Calculations with PBE in VASP 6.6.1 were carried out for 17 crystals of space group P31m, and the resulting minimum optical phonon frequency and shear modulus are tabulated below.

```
crystal       min. optical phonon at Γ (cm⁻¹)  shear modulus (GPa)
Cd6TeSe2S3                               37.3                   15
In6SbAs2P3                               42.8                   25
Al3Ga2InSb6                              40.5                   27
GaIn5P6                                  55.6                   33
MgZn5O6                                  97.2                   42
Al5InP6                                  85.7                   43
Al3Ga2InP6                               83.8                   44
Si5Sn                                    76.1                   52
Al2Ga3InP3N3                             87.5                   54
Sc5AlN6                                 208.6                   69
Al2In3BN6                               136.8                   73
Zn3Si2GeN6                              138.7                   85
Al5GaN6                                 202.2                  118
ZrSi5C6                                 165.6                  125
TiWN                                    133.7                  152
Si5PbC6                                 156.4                  154
Si5SnC6                                 188.0                  161
```

The minimum optical phonon frequency ranges from 37.3 cm⁻¹ for Cd6TeSe2S3 to 208.6 cm⁻¹ for Sc5AlN6. Where the shear modulus is higher, the minimum optical phonon frequency is usually higher too. TiWN does not follow this tendency. Compared with Sc5AlN6, it has the higher shear modulus (152 GPa against 69 GPa), but the lower minimum optical phonon frequency (133.7 cm⁻¹ against 208.6 cm⁻¹). The 3 crystals that contain carbon have a mean minimum optical phonon frequency of 170.0 cm⁻¹, the others one of 101.9 cm⁻¹.